Distance to the site's neighbours and change in volume per atom across point defects in crystals that contain nitrogen

The table below lists the distance to the site's neighbours and change in volume per atom of 9 point defects in crystals that contain nitrogen, all calculated with PET-MAD-S 1.6 in UPET.

<table>
<tr><th>crystal</th><th>crystal structure</th><th>defect</th><th>mean distance to neighbours (Å)</th><th>change in volume (%)</th></tr>
<tr><td>HfN</td><td>rock salt</td><td>6.25% W</td><td>2.27</td><td>-0.837</td></tr>
<tr><td>Al5GaAs3N3</td><td>P3m1</td><td>Ge-doped, cell of 48 atoms</td><td>2.42</td><td>-0.353</td></tr>
<tr><td>ScN</td><td>rock salt</td><td>3.7% O</td><td>2.29</td><td>-0.026</td></tr>
<tr><td>Al2PN</td><td>R-3m</td><td>14.3% C</td><td>2.08</td><td>0.007</td></tr>
<tr><td>Ti2Nb3N5</td><td>P-6m2</td><td>16.7% Hf</td><td>2.23</td><td>1.387</td></tr>
<tr><td>ZrWN2</td><td>P-6</td><td>16.7% Bi</td><td>2.40</td><td>1.680</td></tr>
<tr><td>WMo3N4</td><td>P3m1</td><td>12.5% O</td><td>2.41</td><td>2.094</td></tr>
<tr><td>YSc2In2N5</td><td>R3m</td><td>5% Si</td><td>2.49</td><td>4.500</td></tr>
<tr><td>TiN</td><td>rock salt</td><td>25% Zr</td><td>2.18</td><td>8.066</td></tr>
</table>

The largest change in volume per atom here belongs to TiN with 25% Zr, at 8.066 %. The smallest change in volume per atom belongs to HfN with 6.25% W, at -0.837 %. The change in volume per atom and the distance to the site's neighbours don't appear to be related in any obvious way here.